Table of ionisation energy and surface energy for films that contain zinc

This table lists the ionisation energy and surface energy of 14 films that contain zinc. All values were calculated with PBE in Quantum ESPRESSO 7.5.

| crystal | crystal structure | film | ionisation energy (eV) | surface energy (J/m²) |
|---|---|---|---|---|
| ZnGeAsP(11-20) | R3m | 8.0 Å | 4.923 | 0.43 |
| Mg3ZnO4(11-20) | P3m1 | 4.9 Å | 5.365 | 1.21 |
| Li3Zn2SbO6(010) | C2/m | 4.6 Å | 5.461 | 0.91 |
| MgZn3Te2S2(11-20) | P3m1 | 8.3 Å | 5.464 | 0.23 |
| ZnHgO2(110) | Cmmm | 6.1 Å | 5.485 | 0.23 |
| ZnBe3Te2S2(11-20) | R3m | 7.7 Å | 5.507 | 0.29 |
| MgZn2CdO4(010) | Cm | 5.1 Å | 5.766 | 0.90 |
| ZnBeSe2(110) | I-42d | 7.8 Å | 5.903 | 0.38 |
| ZnAlInS4(11-20) | R3m | 4.0 Å | 5.910 | 0.23 |
| ZnCdHgS3(11-20) | P3m1 | 4.1 Å | 5.935 | 0.20 |
| Zn4SeS3(010) | Cm | 9.8 Å | 5.949 | 0.38 |
| ZnGeN2(010) | Pna2_1 | 9.7 Å | 6.003 | 1.56 |
| ZnBeO2(11-20) | P3m1 | 7.4 Å | 6.005 | 0.49 |
| ZnSnO3(11-20) | R3c | 8.0 Å | 6.928 | 1.19 |

In this table, the surface energy and the ionisation energy show no clear relation. The mean surface energy is 0.27 J/m² for the 5 crystals that contain sulfur. It is 0.81 J/m² for all the others.